Crystals that contain tellurium: density and volume per atom

Using the unnamed code with PBEsol, the density and volume per atom were calculated for 19 crystals that contain tellurium. The table shows the results. The mean atomic mass follows from the chemical formula alone and did not need any calculation.

```
crystal,mean atomic mass (u),density (g/cm³),volume per atom (Å³)
MgTeH2O5 (C2/c),26,3.65,11.8
Ti3Cu2P6TeO24 (R3),27,3.52,12.7
Sr2MnTeO6 (I4/m),45,5.89,12.8
NaLiTeSe (P3m1),59,3.92,25.0
Li2YSbTeSe3 (Pm),74,5.16,23.7
Mg2ZnHgTe2S2 (Fmm2),79,4.90,26.9
YCuTe2 (I-42d),102,5.30,31.9
Ga2GeTe4 (I-4m2),103,6.48,26.5
Zn2Hg2TeSe2S (R3m),106,6.81,25.9
Cd4Te3S (P-43m),108,5.68,31.6
GePbTeS (Pmm2),110,6.86,26.6
TiCu2HgTe4 (I-42m),111,6.56,28.0
GeSnTe2 (Pm),112,6.39,29.0
KGdTe2 (R-3m),113,5.38,34.9
Ba3Cu4PbTe8 (I4mm),118,6.76,29.1
HfTiTe4 (P-4m2),123,7.38,27.6
MgPb2Te2Se (I4/mmm),129,7.12,30.0
SnPb3Te2S2 (P4/mmm),132,7.47,29.4
Hg4Te3Se (P-43m),158,7.94,33.0
```

On the whole, the volume per atom is larger where the mean atomic mass is higher. Against this tendency, HfTiTe4 has a higher mean atomic mass than YCuTe2 (123 u against 102 u) and still a smaller volume per atom (27.6 Å³ against 31.9 Å³).

Compare SnPb3Te2S2 and KGdTe2 as well. The mean atomic mass of SnPb3Te2S2 (132 u) is higher than that of KGdTe2 (113 u), while the volume per atom of SnPb3Te2S2 is smaller, with 29.4 Å³ against 34.9 Å³. Averaged over the 3 crystals that contain oxygen, the volume per atom is 12.4 Å³, compared with 28.7 Å³ for the rest.

Whether each of these crystals can be made is not shown by calculations of this kind, and a few of them exist only on paper.